## Calculated values: mean nearest-neighbour distance, band gap and formation energy of crystals of space group Imm2 that contain bromine

For 8 crystals of space group Imm2 that contain bromine, the table gives the mean nearest-neighbour distance, band gap and formation energy as calculated with PBE in VASP 6.6.1. Mean atomic masses are obtained from the formulas alone and are not results of the calculations. Whether every crystal listed can be synthesized is not established by these calculations. Some are known only on paper.

```
crystal      mean atomic mass (u)  mean nearest-neighbour distance (Å)  band gap (eV)  formation energy (eV/atom)
Zn3Ge3P4Br4                 61.25                                2.497            0.0                      −0.121
Rb2SnI4Br2                 106.34                                3.065            0.4                      −1.093
Cs2SnI4Br2                 116.88                                3.101            0.5                      −1.147
Ag2IBr                     105.64                                2.932            0.7                      −0.330
Cu3I2Br                     87.39                                2.551            0.9                      −0.271
Na4P3Br3                    42.46                                2.586            1.7                      −0.791
CsRbSnBrCl5                 66.03                                2.784            2.2                      −1.498
Na3LiBrCl3                  32.77                                2.553            4.4                      −1.732
```

In general, the mean atomic mass is higher for crystals whose mean nearest-neighbour distance is larger. One exception is Na4P3Br3, whose mean nearest-neighbour distance (2.586 Å) is larger than that of Cu3I2Br (2.551 Å) while its mean atomic mass (42.46 u) is lower than that of Cu3I2Br (87.39 u). The mean nearest-neighbour distance of Cu3I2Br (2.551 Å) is close to that of Na3LiBrCl3 (2.553 Å), whereas their mean atomic mass differs clearly, at 87.39 u and 32.77 u.